Below are 12 crystals of space group Pmm2 that contain aluminium with their volume per atom, density and Poisson's ratio. Every value comes from a PET-MAD-S 1.6 calculation in UPET 0.3.1.

```
crystal        volume per atom (Å³)  density (g/cm³)  Poisson's ratio
Ta3Nb3Al2                    17.460             10.4            0.323
Al5GaSb5As                   28.259              4.4            0.267
Al3InSb2P2                   25.921              4.0            0.278
AlGa3Bi3P                    28.806              6.4            0.253
AlGaIn2Sb2As2                28.644              5.2            0.279
AlGaBiP                      25.754              5.4            0.269
Al3InSb2AsP                  26.661              4.2            0.276
Al4BiSb3                     30.205              4.7            0.274
AlBSbAs                      20.629              4.7            0.236
Al2Ga2SbAs3                  24.356              4.6            0.254
AlGaIn2SbAs3                 26.989              5.2            0.275
Al2In2SbAs3                  27.057              4.8            0.285
```

Sorting by density leaves the Poisson's ratio without a recognisable pattern. The Poisson's ratio ranges from 0.236 for AlBSbAs to 0.323 for Ta3Nb3Al2.